This table holds calculated density, effective hole mass, effective electron mass and band gap for 11 crystals that contain sulfur. The method is PBEsol, and the program is GPAW 26.7.0.

```json
[
  {"crystal": "SrMgS2", "structure": "P4/mmm", "density (g/cm³)": 3.21, "hole mass (mₑ)": 0.429, "electron mass (mₑ)": 0.192, "band gap (eV)": 1.6},
  {"crystal": "Mg2HgSe2S", "structure": "Cmc2_1", "density (g/cm³)": 4.71, "hole mass (mₑ)": 0.421, "electron mass (mₑ)": 0.170, "band gap (eV)": 1.5},
  {"crystal": "ZnAg2SnS4", "structure": "I-4", "density (g/cm³)": 4.92, "hole mass (mₑ)": 0.189, "electron mass (mₑ)": 0.082, "band gap (eV)": 0.4},
  {"crystal": "HfTiSe2S2", "structure": "C2", "density (g/cm³)": 4.53, "hole mass (mₑ)": 0.892, "electron mass (mₑ)": 1.288, "band gap (eV)": 1.3},
  {"crystal": "RbKS", "structure": "P4/nmm", "density (g/cm³)": 2.67, "hole mass (mₑ)": 1.718, "electron mass (mₑ)": 0.306, "band gap (eV)": 2.2},
  {"crystal": "MgCd2SeS2", "structure": "Imm2", "density (g/cm³)": 4.34, "hole mass (mₑ)": 0.350, "electron mass (mₑ)": 0.151, "band gap (eV)": 1.5},
  {"crystal": "Mg2Cd3SeS4", "structure": "Imm2", "density (g/cm³)": 5.09, "hole mass (mₑ)": 0.451, "electron mass (mₑ)": 0.292, "band gap (eV)": 0.3},
  {"crystal": "CsYS2", "structure": "R-3m", "density (g/cm³)": 4.25, "hole mass (mₑ)": 0.552, "electron mass (mₑ)": 0.462, "band gap (eV)": 2.0},
  {"crystal": "Cu3PS3", "structure": "R3c", "density (g/cm³)": 4.50, "hole mass (mₑ)": 0.553, "electron mass (mₑ)": 0.438, "band gap (eV)": 1.0},
  {"crystal": "Zn3TeS2", "structure": "R3", "density (g/cm³)": 4.91, "hole mass (mₑ)": 0.324, "electron mass (mₑ)": 0.151, "band gap (eV)": 1.0},
  {"crystal": "MgZnSeS", "structure": "R3m", "density (g/cm³)": 3.70, "hole mass (mₑ)": 0.320, "electron mass (mₑ)": 0.149, "band gap (eV)": 1.9}
]
```

The highest density belongs to Mg2Cd3SeS4 (5.09 g/cm³), the lowest to RbKS (2.67 g/cm³). Crystals with a higher density mostly have a smaller band gap. Mg2HgSe2S and Cu3PS3 break the pattern. The density of Mg2HgSe2S is higher (4.71 g/cm³ against 4.50 g/cm³), but its band gap is larger (1.5 eV against 1.0 eV). CsYS2 and SrMgS2 are another exception. CsYS2 has the higher density (4.25 g/cm³ against 3.21 g/cm³), yet its band gap is larger than that of SrMgS2 (2.0 eV against 1.6 eV).

Whether each of these crystals can be made is not shown by such calculations, and some are known only on paper.